Computed density of states near the Fermi level and surface energy for films that contain aluminium

The following table gives density of states near the Fermi level and surface energy for 13 films that contain aluminium. The values were obtained from PBE calculations performed with VASP 6.6.1.

| crystal | crystal structure | film | DOS within 0.2 eV of the Fermi level (states/eV per atom) | surface energy (J/m²) |
|---|---|---|---|---|
| Ti2AlGa(110) | Pmmm | 4.6 Å | 1.641 | 1.7 |
| MgAl2Cu(001) | Cmcm | 3.6 Å | 0.825 | 1.4 |
| SrZrAl2Ge2(010) | Imm2 | 6.4 Å | 0.719 | 0.8 |
| TiAl6Mo(010) | C2/m | 7.6 Å | 0.648 | 1.8 |
| TiTaAl4(010) | Amm2 | 5.9 Å | 0.641 | 1.8 |
| Al6CuPt2(100) | I4/mmm | 4.2 Å | 0.618 | 1.3 |
| AlNi(10-10) | R-3m | 8.7 Å | 0.586 | 1.4 |
| Al6CoNi3Ru2(010) | Cmmm | 6.2 Å | 0.535 | 1.8 |
| Al2NiPt(100) | Pmn2_1 | 4.1 Å | 0.527 | 1.6 |
| Al5W(10-10) | P6_322 | 8.5 Å | 0.505 | 2.0 |
| Al4Ni(10-11) | R-3m | 4.9 Å | 0.503 | 1.1 |
| Al5NiPt2Ru2(110) | P4mm | 8.7 Å | 0.475 | 1.5 |
| Al3Cu2(10-10) | P-3m1 | 7.2 Å | 0.404 | 1.4 |

Within this set, the density of states near the Fermi level shows no consistent dependence on the surface energy. Of the crystals listed, 3 contain titanium. Their mean density of states near the Fermi level is 0.977 states/eV per atom, while that of the others is 0.570 states/eV per atom.